**Calculated density and mean nearest-neighbour distance of crystals of four elements**

Using PET-OMat-S in UPET 0.3.1, density and mean nearest-neighbour distance were calculated for 9 crystals of four elements, and the table gives the results. The mean atomic mass is not a result of the calculations but follows directly from the formula.

| crystal | structure | mean atomic mass (u) | density (g/cm³) | mean nearest-neighbour distance (Å) |
|---|---|---|---|---|
| Hf3Cr3CN5 | P3m1 | 64.46 | 10.299 | 2.1402 |
| Nb2PdPtSi2 | Pmn2_1 | 90.58 | 9.807 | 2.5197 |
| W2MoSi4Ge2 | C2 | 80.14 | 9.379 | 2.5813 |
| ZrHf2SiO8 | Imm2 | 50.36 | 7.229 | 1.9276 |
| Ba2LuCu3O6 | P4/mmm | 61.36 | 6.775 | 2.0813 |
| Ba2MgTeO6 | Fm-3m | 52.26 | 6.202 | 2.1740 |
| Al2Ga3Bi2Sb3 | R3m | 104.64 | 5.513 | 2.7149 |
| Al2InAs2P | I-4m2 | 58.27 | 3.970 | 2.4802 |
| Si2GeSnO8 | P3m1 | 31.29 | 2.488 | 1.6594 |

The mean atomic mass and the mean nearest-neighbour distance tend to rise together: a crystal whose mean atomic mass is higher usually has a larger mean nearest-neighbour distance. Hf3Cr3CN5 runs against this: its mean atomic mass is higher than that of Al2InAs2P (64.46 u against 58.27 u), yet its mean nearest-neighbour distance, 2.1402 Å, is smaller than the 2.4802 Å of Al2InAs2P. Looking at the mean nearest-neighbour distance alone, the range runs from 1.6594 Å for Si2GeSnO8 to 2.7149 Å for Al2Ga3Bi2Sb3.